# Crystals that contain indium: shear modulus, volume per atom, longitudinal speed of sound and effective electron mass

The shear modulus, volume per atom, longitudinal speed of sound and effective electron mass were calculated for 11 crystals that contain indium. The method is PBEsol. The program is the unnamed code.

```
crystal	structure	shear modulus (GPa)	volume per atom (Å³)	longitudinal speed of sound (km/s)	electron mass (mₑ)
In2SiF6	Fm-3m	4	16.443	2.6	0.51
Zn3In3AsP2Te3	Cm	26	27.085	4.1	0.04
InP	zinc blende	32	25.388	4.8	0.05
GaIn6P7	R3m	34	24.641	4.9	0.06
Ba3In2O6	I4/mmm	38	17.060	4.8	0.31
Al3GaInP5	R3m	43	21.327	6.5	0.35
Y3InO6	R3	60	13.913	6.3	0.44
LuTa2InO8	P2	64	12.215	5.3	1.93
Y2ScInN4	Cm	104	13.130	7.1	0.37
Sc3Ga2InN6	Cm	112	10.796	7.7	0.46
Sc2InN3	Immm	128	11.626	7.9	0.40
```

- The volume per atom and the effective electron mass tend to move in opposite directions. A larger volume per atom mostly goes with a smaller effective electron mass.
- Compare In2SiF6 and Sc2InN3. In2SiF6 has a larger volume per atom, 16.443 Å³ against 11.626 Å³. Yet its effective electron mass is larger, 0.51 mₑ against 0.40 mₑ.
- Among the crystals, 3 contain oxygen. On average, their effective electron mass is 0.89 mₑ. The remaining crystals average 0.28 mₑ.